The following 10 crystals that contain lanthanum were calculated with WC in Elk, and the table gives their band gaps. The calculations were performed on structures previously relaxed with PBE. The column of mean atomic mass is included for reference and is determined by composition alone.

```
crystal            band gap (eV)  mean atomic mass (u)
LaAlO3 (I4/mcm)            3.484                 42.78
LaAl2BiO6 (I-42m)          2.471                 49.78
LaYCl6 (P-6)               3.778                 55.06
LaCl3 (P6_3/m)             3.716                 61.31
LaGaGe (P-6m2)             0.000                 93.75
LaBr3 (P6_3/m)             2.984                 94.66
LaRu2As2 (I4/mmm)          0.000                 98.18
La3InB (Pm-3m)             0.000                108.47
La3InN (Pm-3m)             0.000                109.11
La3InSi (Pm-3m)            0.000                111.93
```

A mean band gap of 0.000 eV is found for the 3 crystals that contain indium, and one of 2.348 eV for the rest. A larger band gap mostly goes with a lower mean atomic mass in this set. The tendency does not hold for LaYCl6 compared with LaAlO3. With a larger band gap (3.778 eV, against 3.484 eV for LaAlO3), LaYCl6 has a higher mean atomic mass, 55.06 u against 42.78 u.